### Computed outward shift of the neighbours and maximum gap near the Fermi level for a set of point defects in crystals that contain silicon

The table below lists the outward shift of the neighbours and maximum gap near the Fermi level of 12 point defects in crystals that contain silicon, as calculated with PBE in VASP.

```
crystal,crystal structure,defect,mean outward shift of neighbours (Å),max. gap near the Fermi level (eV)
Mg2SiSnN4,I-4,"Si-on-Sn antisite, cell of 32 atoms",-0.28,2.15
Si7Sn,P-43m,"Si-on-Sn antisite, cell of 32 atoms",-0.17,0.37
SiGe2SnO8,Cmm2,"O vacancy (next to 1 Ge, 1 Si and 1 Sn), cell of 23 atoms",-0.08,1.59
ZnSiO3,Imm2,"O vacancy (site 2 of 4), cell of 29 atoms",-0.08,1.79
Si2GeN4,P2_1/m,"N vacancy (site 4 of 4), cell of 27 atoms",-0.05,1.03
Si5GeN8,I-4,"N vacancy (next to 3 Si), cell of 27 atoms",-0.05,1.17
SnSiO4,I4_1/amd,"Si-on-Sn antisite, cell of 36 atoms",-0.01,1.50
MgSiO3,C2/m,"Mg vacancy, cell of 29 atoms",0.02,4.05
TiSiO4,Pnc2,"Ti vacancy, cell of 23 atoms",0.09,1.66
Na2MgSiO4,Pc,"Na vacancy (site 2 of 2), cell of 31 atoms",0.13,3.81
Si2SnC3,P3m1,"Si vacancy (site 2 of 2), cell of 23 atoms",0.32,0.59
Si7SnC8,Pm,"Si vacancy (site 5 of 7), cell of 31 atoms",0.33,1.00
```

Looking at the maximum gap near the Fermi level column, the Mg vacancy in MgSiO3 stands at the top with 4.05 eV, whereas the Si-on-Sn antisite in Si7Sn, at 0.37 eV, has the smallest maximum gap near the Fermi level of the table. No clear connection between the outward shift of the neighbours and the maximum gap near the Fermi level can be seen in these results.